Crystals that contain oxygen compared by net spin moment per atom and band gap

I calculated the net spin moment per atom and band gap for 11 crystals that contain oxygen with r2SCAN, using GPAW, and put the results in the table below. For the geometries, I used structures that had already been relaxed with PBEsol, a different method. Mean atomic mass is just worked out from the formula, so it isn't a computed result like the other columns.

<table>
<tr><th>crystal</th><th>structure</th><th>net moment per atom (μB)</th><th>band gap (eV)</th><th>mean atomic mass (u)</th></tr>
<tr><td>SrFeO3</td><td>cubic perovskite</td><td>0.8</td><td>0.000</td><td>38.29</td></tr>
<tr><td>Al2CoO4</td><td>spinel</td><td>0.4</td><td>2.268</td><td>25.27</td></tr>
<tr><td>NbFeO4</td><td>Cmmm</td><td>0.8</td><td>0.641</td><td>35.46</td></tr>
<tr><td>Sr2FeCuO6</td><td>Fm-3m</td><td>0.3</td><td>0.000</td><td>39.06</td></tr>
<tr><td>SrMnO3</td><td>cubic perovskite</td><td>0.6</td><td>0.000</td><td>38.11</td></tr>
<tr><td>BaLaFe2O6</td><td>Fm-3m</td><td>0.8</td><td>0.000</td><td>48.39</td></tr>
<tr><td>CrO2</td><td>fluorite</td><td>0.7</td><td>0.744</td><td>28.00</td></tr>
<tr><td>Mn3O4</td><td>Fdd2</td><td>0.0</td><td>1.109</td><td>32.69</td></tr>
<tr><td>Sc2TiBiO6</td><td>R3</td><td>0.1</td><td>0.571</td><td>44.28</td></tr>
<tr><td>AlFeO3</td><td>R3c</td><td>1.0</td><td>1.318</td><td>26.16</td></tr>
<tr><td>CsVMo2O8</td><td>P-3m1</td><td>0.2</td><td>0.000</td><td>41.98</td></tr>
</table>

For the 3 crystals that contain strontium, the mean band gap is 0.000 eV. For all the others it is 0.831 eV. Going up in mean atomic mass, the band gap mostly goes down: a higher mean atomic mass tends to come with a smaller band gap. Sc2TiBiO6 and SrFeO3 go against it. The mean atomic mass of Sc2TiBiO6 is higher than that of SrFeO3 (44.28 u and 38.29 u), but the band gap of Sc2TiBiO6 is larger: 0.571 eV compared with 0.000 eV.